### A survey of elastic constant C44 and shear modulus in crystals that contain carbon

For 11 crystals that contain carbon we collect here the elastic constant C44 and shear modulus, obtained from calculations with PBEsol in the unnamed plane-wave code.

```
crystal     structure  C44 (GPa)  shear modulus (GPa)
Ti3Mo3P4C2      P-3m1        133                  126
ZrTaCN         P4/mmm        164                  194
ZrHf2C2N         P3m1        206                  195
Zr2VCN2          P3m1        195                  167
Nb2Cr2CN         P4mm        126                  170
Ge7C             P3m1         45                   49
HfTa3Al2C2       P3m1        149                  129
TaWSiC           P3m1        187                  120
GaCuC2O6          R-3          9                   26
Ga4C3            R-3m         90                  102
Nb2VCN2         P-6m2        171                  195
```

If we separate out the 5 crystals that contain nitrogen, their mean shear modulus comes to 184 GPa, while the rest average 92 GPa. There is a general tendency for the shear modulus to be higher where the elastic constant C44 is higher. A counterexample is provided by TaWSiC and Nb2Cr2CN. With an elastic constant C44 of 187 GPa, TaWSiC lies above Nb2Cr2CN at 126 GPa, but its shear modulus, at 120 GPa, is lower than the 170 GPa found for Nb2Cr2CN.